## Computed maximum atomic spin moment and density of states near the Fermi level, crystals of space group I4mm

I ran PBEsol calculations in FLEUR for 12 crystals of space group I4mm and collected their maximum atomic spin moment and density of states near the Fermi level in the table below. The mean atomic mass in the table is not a calculated result. It follows from the formula.

```json
[
  {"crystal": "PrAl3Cu", "mean atomic mass (u)": 57.1, "max. spin moment of an atom (μB)": 2.01, "DOS within 0.2 eV of the Fermi level (states/eV per atom)": 1.9},
  {"crystal": "AlCoPtRu2", "mean atomic mass (u)": 96.6, "max. spin moment of an atom (μB)": 1.32, "DOS within 0.2 eV of the Fermi level (states/eV per atom)": 1.3},
  {"crystal": "CoNiPd", "mean atomic mass (u)": 74.7, "max. spin moment of an atom (μB)": 1.95, "DOS within 0.2 eV of the Fermi level (states/eV per atom)": 1.2},
  {"crystal": "TiAlRu", "mean atomic mass (u)": 58.6, "max. spin moment of an atom (μB)": 0.38, "DOS within 0.2 eV of the Fermi level (states/eV per atom)": 1.0},
  {"crystal": "CoNiCu", "mean atomic mass (u)": 60.4, "max. spin moment of an atom (μB)": 1.67, "DOS within 0.2 eV of the Fermi level (states/eV per atom)": 0.9},
  {"crystal": "InFeMo", "mean atomic mass (u)": 88.9, "max. spin moment of an atom (μB)": 1.19, "DOS within 0.2 eV of the Fermi level (states/eV per atom)": 0.9},
  {"crystal": "GdMn2AlAs", "mean atomic mass (u)": 73.8, "max. spin moment of an atom (μB)": 6.89, "DOS within 0.2 eV of the Fermi level (states/eV per atom)": 0.7},
  {"crystal": "TiNbCu3", "mean atomic mass (u)": 66.3, "max. spin moment of an atom (μB)": 0.00, "DOS within 0.2 eV of the Fermi level (states/eV per atom)": 0.7},
  {"crystal": "LuMn2AlAs", "mean atomic mass (u)": 77.3, "max. spin moment of an atom (μB)": 1.96, "DOS within 0.2 eV of the Fermi level (states/eV per atom)": 0.6},
  {"crystal": "EuPtGe3", "mean atomic mass (u)": 113.0, "max. spin moment of an atom (μB)": 6.63, "DOS within 0.2 eV of the Fermi level (states/eV per atom)": 0.6},
  {"crystal": "KFe2BiAs", "mean atomic mass (u)": 86.9, "max. spin moment of an atom (μB)": 1.86, "DOS within 0.2 eV of the Fermi level (states/eV per atom)": 0.5},
  {"crystal": "Al4CoNiPt2", "mean atomic mass (u)": 77.0, "max. spin moment of an atom (μB)": 0.44, "DOS within 0.2 eV of the Fermi level (states/eV per atom)": 0.4}
]
```

The maximum atomic spin moment ranges from 0.00 μB for TiNbCu3 to 6.89 μB for GdMn2AlAs. There is no clear tendency linking maximum atomic spin moment and mean atomic mass among these entries.